Crystals of two elements compared by maximum atomic spin moments

The table collects calculated maximum atomic spin moments for 9 crystals of two elements. The method was LDA (VWN), and the program FLEUR. The geometries were not relaxed with the method used here but beforehand with LDA. The column for mean atomic mass is included for comparison. It is fixed by the formula rather than obtained from the calculations.

| crystal | mean atomic mass (u) | max. spin moment of an atom (μB) |
|---|---|---|
| Co2B (I4/mcm) | 42.9 | 0.8 |
| Fe3Co (Cmmm) | 56.6 | 2.2 |
| FeNi (CsCl type) | 57.3 | 2.5 |
| FeCo (CsCl type) | 57.4 | 2.6 |
| Fe3Ni5 (P2/m) | 57.6 | 2.4 |
| MnPd (CsCl type) | 80.7 | 3.6 |
| DyY (WC type) | 125.7 | 4.7 |
| MnHg (CsCl type) | 127.8 | 3.4 |
| Fe3Au5 (P2/m) | 144.0 | 2.8 |

On the whole, the mean atomic mass is higher where the maximum atomic spin moment is larger, though the tendency is not without exceptions. Compare MnPd with Fe3Au5. The maximum atomic spin moment of MnPd is 3.6 μB, that of Fe3Au5 2.8 μB, and yet the mean atomic mass of MnPd (80.7 u) is lower than that of Fe3Au5 (144.0 u). The 3 crystals that contain cobalt have a mean maximum atomic spin moment of 1.9 μB, the others one of 3.2 μB.